This table covers 11 crystals of space group Pm that contain germanium. Listed are volume per atom, longitudinal speed of sound, minimum optical phonon frequency and shear modulus, calculated at the SevenNet-0 level with SevenNet.

```
crystal     volume per atom (Å³)  longitudinal speed of sound (km/s)  min. optical phonon at Γ (cm⁻¹)  shear modulus (GPa)
Pd3IrSi3Ge                  15.2                                 4.0                             62.4                24.04
PdPt2RuGe4                  16.5                                 3.8                             44.4                26.12
Pt3IrSi3Ge                  15.6                                 3.9                             14.7                26.73
Ni8Si3Ge5                   13.1                                 5.0                             56.2                32.09
Ni3Si2Ge                    12.3                                 5.7                             91.5                32.79
Ni3IrSi3Ge                  13.2                                 5.1                             90.2                36.21
Si3Ge2SnC2                  16.6                                 5.6                             75.8                36.99
GeSn2N4                     15.7                                 5.1                             37.9                36.99
Ni8Si7Ge                    12.4                                 5.8                             72.8                37.01
CoPtSiGe                    14.1                                 4.5                             67.2                40.62
Si2GeSnO8                    9.5                                 8.8                            142.1               131.76
```

- Crystals with a higher longitudinal speed of sound mostly have a higher shear modulus as well.
- The tendency does not hold for Ni3Si2Ge and CoPtSiGe. With longitudinal speed of sound values of 5.7 km/s and 4.5 km/s, the shear modulus of Ni3Si2Ge is lower: 32.79 GPa against 40.62 GPa.
- Of the crystals, 3 contain tin. Their shear modulus averages 68.58 GPa, against 31.95 GPa for the remainder.